Mean nearest-neighbour distance and density in crystals of four elements, calculated values

Below are 13 crystals of four elements. The columns give their mean nearest-neighbour distance and density. These values come from PBEsol calculations in the unnamed plane-wave code.

```
crystal      structure  mean nearest-neighbour distance (Å)  density (g/cm³)
Sc4Zn2CuIr        R-3m                                 2.79            6.876
Cd6Hg2Se5S3        R3m                                 2.76            7.580
Ac2AsH2Br        P-3m1                                 2.70            7.685
CoNi4Pd8Pt3        R3m                                 2.58           13.288
ZnCd2TeS2           Cm                                 2.48            5.217
ZnCu2PbSe4         I-4                                 2.43            6.350
GaMo4Se4S4          Cm                                 2.37            6.214
PaBa2NdO6        Fm-3m                                 2.36            7.106
Sr2TiTaO6       P4/mmm                                 2.12            6.673
Lu3Ga4InO12         R3                                 2.01            7.829
MgMnW2O8            P2                                 1.88            7.208
ThNi2B2C        I4/mmm                                 1.88            9.458
Al2InBN4         P-42m                                 1.77            4.786
```

The density does not follow the mean nearest-neighbour distance in any clear way here.